The values in this table come from PBE calculations in the unnamed code and cover the minimum optical phonon frequency and mean nearest-neighbour distance of 13 crystals that contain titanium.

```
crystal               min. optical phonon at Γ (cm⁻¹)  mean nearest-neighbour distance (Å)
LiTiPbH6 (F-43m)                               -414.4                                1.933
YTiAl2O6 (Imm2)                                  29.9                                1.934
TiTaO4 (P-4m2)                                 -168.2                                1.977
Sc2TiAlO6 (P4/mmm)                             -200.8                                1.979
Hf3Ti3N8 (Imm2)                                -178.5                                2.001
Ti2Sn3O10 (P4_2/mnm)                             74.1                                2.004
Zr2TiO6 (Immm)                                 -210.2                                2.137
Sr2TiNbO6 (P4/mmm)                               83.9                                2.146
Ti3Al2W3C4 (P-3m1)                               56.5                                2.231
TiTaSi2Ge2 (F222)                               119.9                                2.591
TiVW2 (P2/m)                                    126.0                                2.661
HfTiSi (P6_3/mmc)                               105.8                                2.688
TiNbAl6 (Cmmm)                                  161.3                                2.714
```

Of all entries, TiNbAl6 reaches the highest minimum optical phonon frequency (161.3 cm⁻¹), while LiTiPbH6 shows the lowest (-414.4 cm⁻¹). The table shows a tendency for the mean nearest-neighbour distance to increase along with the minimum optical phonon frequency. YTiAl2O6 departs from this tendency: its minimum optical phonon frequency is higher than that of Zr2TiO6 (29.9 cm⁻¹ against -210.2 cm⁻¹), yet its mean nearest-neighbour distance is smaller (1.934 Å against 2.137 Å). The table lists negative phonon frequencies where they occur. A negative value stands for an imaginary frequency, and an imaginary frequency means the structure is not stable in this form. Calculations of this kind do not show whether all of these crystals can be made, and some of them exist only on paper.